Comparing films with (010) faces by work function and density of states near the Fermi level

The table below lists the work function and density of states near the Fermi level of 8 films with (010) faces, all calculated with LDA in CP2K. These calculations start from structures that had already been relaxed with another method, r2SCAN.

```
crystal        crystal structure    film  work function (eV)  DOS within 0.2 eV of the Fermi level (states/eV per atom)
TiAl2(010)                  Pmmn   5.6 Å                4.01                                                      0.975
Ag3O4(010)                P2_1/c   4.6 Å                6.73                                                      0.859
Ti2Mo2CN(010)               Imm2   8.4 Å                4.12                                                      0.819
NiSb2(010)                  Pnnm  15.7 Å                4.64                                                      0.494
ScTi2N3(010)                Immm   4.3 Å                2.78                                                      0.483
SiSn2Pb(010)              P2_1/m   8.9 Å                4.66                                                      0.376
ZnAsS(010)                  Pnma   5.5 Å                4.91                                                      0.355
Ti2CN(010)                  Cmmm  17.0 Å                3.94                                                      0.291
```

Knowing the work function of a crystal here tells you little about its density of states near the Fermi level. Of all the crystals here, TiAl2(010) has the highest density of states near the Fermi level (0.975 states/eV per atom) and Ti2CN(010) the lowest (0.291 states/eV per atom).